### Calculated formation energy and volume per atom for crystals of space group Pm

The formation energy and volume per atom of 13 crystals of space group Pm were calculated with PET-MAD-S 1.6, using UPET, and are given in the table. The mean atomic mass column comes from the formula, not from the calculations.

| crystal | formation energy (eV/atom) | volume per atom (Å³) | mean atomic mass (u) |
|---|---|---|---|
| Nb4W3Mo | −0.037 | 16.9 | 127 |
| Hf2V2Si3Ge | −0.527 | 15.3 | 77 |
| Ga2In2As3N | −0.261 | 22.0 | 76 |
| SiGeSn | 0.093 | 25.7 | 73 |
| TiTaSi2 | −0.381 | 15.3 | 71 |
| Cu4BiAsP2S4 | −0.245 | 19.5 | 61 |
| GaIn3N4 | −0.228 | 14.4 | 59 |
| Hf3Si2GeN8 | −1.192 | 13.8 | 55 |
| Ga3InN4 | −0.494 | 12.4 | 48 |
| Y2Sc3InN6 | −1.667 | 14.9 | 43 |
| TiSi2Ge3N8 | −0.764 | 11.9 | 31 |
| YAl3N4 | −1.523 | 12.2 | 28 |
| Ca4ClF7 | −3.977 | 15.3 | 27 |

The largest volume per atom belongs to SiGeSn (25.7 Å³), the smallest volume per atom to TiSi2Ge3N8 (11.9 Å³). Mean atomic mass tends to be higher where volume per atom is larger. Compare Ca4ClF7 and Hf3Si2GeN8. Ca4ClF7 has a larger volume per atom (15.3 Å³ vs 13.8 Å³), but its mean atomic mass is lower: 27 u vs 55 u.

Whether each crystal can be made is not shown by calculations of this kind, and some are known only on paper.